For 8 crystals that contain lutetium we have calculated the mean nearest-neighbour distance, density and formation energy with MACE-MPA-0, using MACE 0.3.16, and the results are collected in the following table. The mean atomic mass in the table is not a result of the calculations. It follows directly from the formula.

```
crystal,structure,mean nearest-neighbour distance (Å),density (g/cm³),mean atomic mass (u),formation energy (eV/atom)
LuAl2BO6,R32,1.697,5.863,33.6,-2.81
LuYSc2O6,Imm2,2.116,5.885,45.0,-3.64
Lu4GeSnTe2,I-4,2.818,6.305,143.3,-0.49
Lu2CuS4,I4/mmm,2.405,6.537,77.4,-1.16
Ba2LuRuO6,Fm-3m,2.201,7.380,64.7,-2.63
LuTiB4,Immm,2.022,7.447,44.3,-0.80
Lu2Si2O7,Fd-3m,1.889,7.906,47.1,-3.31
Lu4AlGa3O12,R3,2.034,8.043,56.4,-2.97
```

The largest mean nearest-neighbour distance in the table belongs to Lu4GeSnTe2 (2.818 Å), the smallest to LuAl2BO6 (1.697 Å). A higher mean atomic mass mostly goes together with a larger mean nearest-neighbour distance in this table, although some crystals depart from this. Exceptions exist, and Lu2Si2O7 and LuYSc2O6 provide one. Although Lu2Si2O7 has the higher mean atomic mass of the two, 47.1 u against 45.0 u, its mean nearest-neighbour distance of 1.889 Å is smaller than that of LuYSc2O6, 2.116 Å. Whether all of these crystals can be made is not something a calculation of this kind can show, and some are known only on paper.